Results for films that contain magnesium: minimum direct gap and ionisation energy

Below are minimum direct gap and ionisation energy of 15 films that contain magnesium, all computed with PBE0@PBE using GPAW 26.7.0. Prior to these runs, each structure was relaxed with PBEsol.

| crystal | crystal structure | film | minimum direct gap (eV) | ionisation energy (eV) |
|---|---|---|---|---|
| Sr2MgH6(10-10) | P-3m1 | 9.4 Å | 3.074 | 3.82 |
| MgCdTe2(11-20) | P3m1 | 4.6 Å | 4.056 | 6.65 |
| MgZn2Te2Se(100) | Imm2 | 8.5 Å | 3.567 | 6.37 |
| MgGeN2(010) | Pna2_1 | 13.3 Å | 4.229 | 6.78 |
| MgZnTe2(11-20) | R3m | 4.4 Å | 4.126 | 6.56 |
| CaMg2Bi2(0001) | P-3m1 | 22.8 Å | 1.791 | 4.36 |
| Mg2Zn2SeS3(11-20) | P3m1 | 9.8 Å | 4.301 | 7.04 |
| MgZn2O3(010) | Imm2 | 19.4 Å | 4.033 | 8.08 |
| MgZnSe2(11-20) | P3m1 | 8.2 Å | 4.112 | 7.11 |
| MgCdS2(11-20) | P3m1 | 8.2 Å | 4.216 | 7.43 |
| MgWO4(001) | P2/c | 4.9 Å | 7.027 | 9.35 |
| Mg2ZnO3(001) | I4/mmm | 12.7 Å | 5.496 | 6.41 |
| MgGeO3(001) | C2/c | 10.2 Å | 5.238 | 8.09 |
| MgZnO2(11-20) | R-3m | 9.0 Å | 3.624 | 6.61 |
| Mg2SnO4(010) | Pbam | 4.9 Å | 5.661 | 7.97 |

MgWO4(001) shows the largest minimum direct gap here (7.027 eV), while CaMg2Bi2(0001) shows the smallest (1.791 eV). A higher ionisation energy mostly goes with a larger minimum direct gap.

One case against the tendency is MgZn2O3(010) versus Mg2ZnO3(001): ionisation energy 8.08 eV against 6.41 eV, but minimum direct gap 4.033 eV against 5.496 eV, so the minimum direct gap of MgZn2O3(010) is smaller. Crystals that contain oxygen (6 in all) average 5.180 eV in minimum direct gap, against 3.719 eV for the remaining ones.